Formation energy and volume per atom of crystals that contain phosphorus, calculated values

The table below gives the formation energy and volume per atom of 14 crystals that contain phosphorus, as calculated with PET-MAD-S 1.6 in UPET. The column of mean atomic mass is derived from the chemical formulae rather than from the calculations.

```
crystal       structure  formation energy (eV/atom)  volume per atom (Å³)  mean atomic mass (u)
B5As2P2N            R3m                       -0.14                  11.4                  28.0
AlP            wurtzite                       -0.73                  20.6                  29.0
Al3AsP2          C222_1                       -0.69                  21.3                  36.3
Al2AsP           P2_1/m                       -0.36                  22.5                  40.0
Al4As3P            Pmm2                       -0.64                  22.3                  45.5
Ga4AsP3           P-4m2                       -0.50                  20.8                  55.8
AlIn3P4            Amm2                       -0.45                  24.3                  61.9
AlInAsP           P-4m2                       -0.50                  24.3                  61.9
Ga4As3P              Cm                       -0.46                  22.1                  66.8
AlIn5As2P4         P3m1                       -0.26                  25.9                  72.9
BaCdPF           P4/nmm                       -2.07                  22.5                  74.9
HfZnP2              R3m                       -0.55                  22.5                  76.5
K2Sn2SbP           P3m1                       -0.43                  33.0                  78.1
AlIn5SbAs3P2         P1                       -0.37                  27.5                  84.1
```

The largest volume per atom in the table belongs to K2Sn2SbP (33.0 Å³). The smallest is that of B5As2P2N (11.4 Å³). Crystals with a larger volume per atom tend, on the whole, to have a higher mean atomic mass as well. An exception is found in Al2AsP and Ga4As3P. The volume per atom of Al2AsP is larger (22.5 Å³ against 22.1 Å³), but its mean atomic mass, at 40.0 u, is lower than that of Ga4As3P, at 66.8 u. With respect to volume per atom, AlP and Ga4AsP3 are almost alike, at 20.6 Å³ and 20.8 Å³. With respect to mean atomic mass, they are not: 29.0 u against 55.8 u.

These calculations leave open whether every crystal listed can be synthesised. Several of them exist only on paper.